## Films that contain selenium: minimum direct gap, electron affinity, mean nearest-neighbour distance and ionisation energy

Here are 7 films that contain selenium. For each one the table gives the minimum direct gap, electron affinity, mean nearest-neighbour distance and ionisation energy. These are calculated values, from LDA runs in VASP 6.6.1.

| crystal | crystal structure | film | minimum direct gap (eV) | electron affinity (eV) | mean nearest-neighbour distance (Å) | ionisation energy (eV) |
|---|---|---|---|---|---|---|
| Zn4CdSe5(100) | I-4m2 | 8.0 Å | 1.61 | 4.2 | 2.397 | 5.8 |
| Mg4Se3S(11-20) | R3m | 6.2 Å | 2.63 | 3.5 | 2.449 | 6.1 |
| YAgSe2(11-20) | P3m1 | 8.3 Å | 1.68 | 3.7 | 2.591 | 5.4 |
| MgSe(001) | rock salt | 5.4 Å | 2.54 | 3.4 | 2.611 | 5.8 |
| InTlSe2(101) | I4/mcm | 5.1 Å | 1.59 | 3.9 | 2.702 | 5.5 |
| ScIn3Te2Se2(100) | – | 8 Å, Se at the surface | 0.97 | 4.9 | 2.809 | 5.7 |
| Pb5SeS4(110) | I4/mmm | 8.8 Å | 0.68 | 3.9 | 2.859 | 4.6 |

Of all the crystals here, Mg4Se3S(11-20) has the largest minimum direct gap: 2.63 eV. At the other end sits Pb5SeS4(110), with 0.68 eV. Here electron affinity and minimum direct gap mostly move in opposite directions. A larger electron affinity usually comes with a smaller minimum direct gap. Zn4CdSe5(100) and Pb5SeS4(110) break the pattern. With 4.2 eV against 3.9 eV, Zn4CdSe5(100) has the larger electron affinity. Its minimum direct gap of 1.61 eV is larger than the 0.68 eV of Pb5SeS4(110).